**Crystals of two elements: elastic constant C12, Young's modulus and elastic constant C11**

The elastic constant C12, Young's modulus and elastic constant C11 shown here for 8 crystals of two elements are calculated values. The unnamed code was used, with r2SCAN+D4 as the method.

| crystal | structure | C12 (GPa) | Young's modulus (GPa) | C11 (GPa) |
|---|---|---|---|---|
| CdSe | zinc blende | 48 | 41 | 64 |
| InAs | zinc blende | 47 | 75 | 84 |
| AlAs | zinc blende | 57 | 113 | 118 |
| BAs | zinc blende | 69 | 316 | 294 |
| CdTe | zinc blende | 36 | 38 | 53 |
| Bi5Sb3 | R3m | 28 | 48 | 84 |
| GaAs | zinc blende | 52 | 119 | 120 |
| In2Au | antifluorite | 61 | 64 | 99 |

The highest Young's modulus in the table is found for BAs (316 GPa), the lowest for CdTe (38 GPa). In general, the elastic constant C11 is higher where the Young's modulus is higher. An exception is found for InAs and In2Au: the Young's modulus of InAs is higher (75 GPa against 64 GPa), yet its elastic constant C11 is lower (84 GPa against 99 GPa). Averaged over the 4 crystals that contain arsenic, the Young's modulus is 156 GPa. For the remaining crystals, the average is 48 GPa. No steady trend in Young's modulus is found down the group in the series BAs 316 GPa, AlAs 113 GPa, GaAs 119 GPa, InAs 75 GPa.